We calculated the work function and density of states near the Fermi level for 10 films that contain boron, using LDA in GPAW, and collected the results in the table that follows. All crystal structures had been relaxed with PBE before these calculations were run.

```
crystal           crystal structure                     film  work function (eV)  DOS within 0.2 eV of the Fermi level (states/eV per atom)
Fe3CoB2(110)                   Fmm2                    7.2 Å                4.41                                                      0.852
Mn3CoB4(001)                      –   8 Å, Co at the surface                5.33                                                      0.803
TiBeB(11-20)                  P-6m2                    6.6 Å                4.39                                                      0.784
TiB(001)                       Pnma                    9.1 Å                3.90                                                      0.760
MnB(001)                          –   8 Å, Mn at the surface                5.08                                                      0.748
VB(001)                        Cmcm                    5.9 Å                4.34                                                      0.514
In2B5N7(110)                      –   9 Å, In at the surface                4.27                                                      0.234
Ga2B5N7(110)                      –   9 Å, Ga at the surface                3.40                                                      0.199
Li3Ge2B3C13(010)                  –  12 Å, Ge at the surface                3.73                                                      0.059
Li3Si2B3C13(010)                  –  12 Å, Si at the surface                4.01                                                      0.044
```

If you run down the column, Mn3CoB4(001) has the largest work function at 5.33 eV, and Ga2B5N7(110) has the smallest at 3.40 eV. The density of states near the Fermi level and the work function go the same way on the whole, in that the higher the one, the larger the other, as a rule rather than without fail. Compare TiBeB(11-20) with MnB(001). The density of states near the Fermi level is higher for TiBeB(11-20) (0.784 states/eV per atom against 0.748 states/eV per atom), but the work function of TiBeB(11-20) is smaller (4.39 eV against 5.08 eV). With densities of states near the Fermi level of 0.760 states/eV per atom and 0.748 states/eV per atom, TiB(001) and MnB(001) are practically level, while their work functions, 3.90 eV and 5.08 eV, differ clearly.